We calculated the surface energy and band gap of 8 films with (110) faces with PBE in PySCF 2.15.1. The table gives the values.

```
crystal,crystal structure,film,surface energy (J/m²),band gap (eV)
PbSe(110),rock salt,4.4 Å,0.20,1.54
CsAu(110),CsCl type,12.4 Å,0.13,1.38
AlAs(110),zinc blende,18.2 Å,0.73,0.98
BP(110),zinc blende,11.3 Å,2.00,0.30
TaNbRu2(110),P4/mmm,6.5 Å,2.42,0.00
WMo3(110),P4/mmm,4.5 Å,2.85,0.00
Mo(110),bcc,20.1 Å,2.90,0.00
Li3In(110),Fm-3m,9.4 Å,0.66,0.00
```

Crystals with a higher surface energy mostly had a smaller band gap. BP(110) did not follow this tendency. Its surface energy was higher than that of Li3In(110) (2.00 J/m² against 0.66 J/m²), yet its band gap was larger, at 0.30 eV against 0.00 eV.